Calculated outward shift of the neighbours and maximum shift of a host atom for point defects in crystals that contain arsenic

Calculations with GFN1-xTB in tblite gave the outward shift of the neighbours and maximum shift of a host atom of 14 point defects in crystals that contain arsenic shown in the table.

```
crystal      crystal structure                                                                       defect  mean outward shift of neighbours (Å)  max. shift of a host atom (Å)
Al2GaAs3                  P3m1                            As-on-Al antisite (site 2 of 2), cell of 24 atoms                                 0.159                          0.317
Al2Ga3SbAs4                R3m                                   Ga vacancy (site 1 of 3), cell of 29 atoms                                -0.494                          0.601
Ga3BAs4                  P-43m                                           As-on-B antisite, cell of 32 atoms                                 0.496                          0.496
AlGa2As2P                 Imm2                                          Al-on-Ga antisite, cell of 30 atoms                                -0.066                          0.071
Al2AsP                     R3m                                           P-on-As antisite, cell of 52 atoms                                -0.054                          0.055
AlGa7As8                    Cm                                   Ga vacancy (site 1 of 5), cell of 31 atoms                                -0.119                          0.173
Al2GaAsP2                 P3m1                                                 Ga vacancy, cell of 23 atoms                                -0.150                          0.159
GaAlAs2                     Cm                                   As vacancy (site 6 of 6), cell of 35 atoms                                -0.335                          0.595
B3AsP2                    Pmm2                                    B vacancy (site 3 of 4), cell of 23 atoms                                -0.172                          0.187
Al4Ga3As7                  R3m                            Al-on-Ga antisite (site 1 of 3), cell of 42 atoms                                -0.065                          0.083
In3As2P                  I-4m2  In-on-P antisite, −1.5% biaxial strain in the (001) plane, cell of 30 atoms                                 0.219                          0.425
Al2Ga2SbAs3               Amm2                                   As vacancy (site 2 of 2), cell of 47 atoms                                -0.518                          0.692
In3AsP2                   P3m1                             In-on-P antisite (site 2 of 4), cell of 36 atoms                                 0.232                          0.338
In6SbAsP4                 C222                                   In vacancy (next to 4 P), cell of 23 atoms                                 0.045                          0.149
```

No clear dependence of maximum shift of a host atom on outward shift of the neighbours is apparent in these data. Crystals that contain phosphorus (7 entries) have a mean maximum shift of a host atom of 0.198 Å, the others one of 0.422 Å.